# Mean nearest-neighbour distance and density of states near the Fermi level in crystals that contain tin

Below are mean nearest-neighbour distance and density of states near the Fermi level for 13 crystals that contain tin. The values come from PBE+D3(BJ) calculations run in CP2K.

```
crystal     structure  mean nearest-neighbour distance (Å)  DOS within 0.2 eV of the Fermi level (states/eV per atom)
Sn2INF4          Pmmm                                2.239                                                       0.77
CuSnPF         P4/mmm                                2.258                                                       0.15
AgAu2Sn         F-43m                                2.907                                                       0.27
Ag2AuSn3         Fmm2                                2.869                                                       0.35
Cu2AgSn            Pm                                2.679                                                       0.26
CuAgAu2Sn2       Immm                                2.740                                                       0.34
GeSn2Pb3         Imm2                                2.824                                                       0.18
Sn2NClF4         Pmmm                                2.150                                                       0.71
SnC         rock salt                                2.413                                                       0.47
Na2AgSn      P6_3/mmc                                2.998                                                       0.53
AuSn        NiAs type                                2.839                                                       0.32
Ge3Sn             R3m                                2.524                                                       0.07
SnO            P4/nmm                                2.270                                                       0.04
```

No clear link between mean nearest-neighbour distance and density of states near the Fermi level appears here. Na2AgSn has the largest mean nearest-neighbour distance in the table, 2.998 Å. Sn2NClF4 has the smallest, 2.150 Å. Nearly equal mean nearest-neighbour distance (2.239 Å for Sn2INF4, 2.258 Å for CuSnPF) comes here with clearly different density of states near the Fermi level, 0.77 states/eV per atom against 0.15 states/eV per atom.